This entry collects minimum optical phonon frequency, density, volume per atom and density of states near the Fermi level for 12 crystals that contain tungsten. None of the values is measured: I calculated all of them in the unnamed plane-wave code with PBEsol.

```
crystal,structure,min. optical phonon at Γ (cm⁻¹),density (g/cm³),volume per atom (Å³),DOS within 0.2 eV of the Fermi level (states/eV per atom)
TiWC,Cmmm,-71.61,10.8,12.524,0.508
Nb5Co4W,P4/mmm,34.60,10.2,14.342,1.114
TaWSi2C4,P3m1,70.08,8.2,11.800,0.408
TiCuAgW,P4mm,78.43,11.2,14.896,0.848
W2Ge3,I4/mmm,90.49,13.0,14.974,0.511
HfTa2CrW2,C2/m,97.85,15.8,16.803,0.466
TaW2,Fmmm,119.87,18.7,16.215,0.441
TaW5Mo2,I4/mmm,123.77,17.0,15.791,0.455
W2MoSi6,C2/m,129.38,8.8,13.329,0.085
TaWSi4,Cmmm,140.95,9.5,13.851,0.237
NbW,Cmmm,168.49,14.0,16.430,0.607
TiWSi4,F222,183.07,7.0,13.527,0.332
```

I see a general tendency for the density to be higher in crystals whose volume per atom is larger. The density of HfTa2CrW2 is lower than that of TaW2 (15.8 g/cm³ against 18.7 g/cm³), even though HfTa2CrW2 has the larger volume per atom (16.803 Å³ against 16.215 Å³).

I compute density as mean atomic mass over volume per atom. For mass in u and volume in Å³, a factor of 1.6605 converts the result to g/cm³. A mean density of 8.4 g/cm³ for the 4 crystals that contain silicon stands against a mean of 13.8 g/cm³ for all others. The density ranges from 7.0 g/cm³ for TiWSi4 to 18.7 g/cm³ for TaW2.

Where the table gives a phonon frequency below zero, I mean an imaginary frequency by it, and I read it as a sign that the structure is not stable in this form.